We calculated band gap, mean nearest-neighbour distance and net spin moment per atom for 7 films with (11-20) faces. The runs used PBE in VASP. Results are in the table.

```
crystal          crystal structure                    film  band gap (eV)  mean nearest-neighbour distance (Å)  net moment per atom (μB)
MnCrTe2(11-20)               P-3m1                   4.2 Å            0.0                                 2.74                     2.026
FePd(11-20)                   R-3m                   4.1 Å            0.0                                 2.53                     1.704
MnCdS2(11-20)                  R3m                   8.2 Å            0.6                                 2.40                     1.250
TiMnSb2(11-20)               P-3m1                   4.0 Å            0.0                                 2.71                     1.113
CoAg(11-20)                   R-3m                   9.5 Å            0.0                                 2.53                     0.885
MnNiTeSe(11-20)               P3m1                   5.8 Å            0.0                                 2.44                     0.632
V3Cr2B10(11-20)                  –  8 Å, Cr at the surface            0.0                                 1.90                     0.169
```

In most cases, a larger mean nearest-neighbour distance goes with a larger net spin moment per atom. An exception: CoAg(11-20) has a larger mean nearest-neighbour distance than MnCdS2(11-20) (2.53 Å, 2.40 Å), but a smaller net spin moment per atom (0.885 μB, 1.250 μB). The mean nearest-neighbour distance of MnCrTe2(11-20) is the largest in the set (2.74 Å). The mean nearest-neighbour distance of V3Cr2B10(11-20) is the smallest (1.90 Å). Compare MnCrTe2(11-20) and TiMnSb2(11-20). Mean nearest-neighbour distance: 2.74 Å and 2.71 Å, almost equal. Net spin moment per atom: 2.026 μB and 1.113 μB, clearly apart.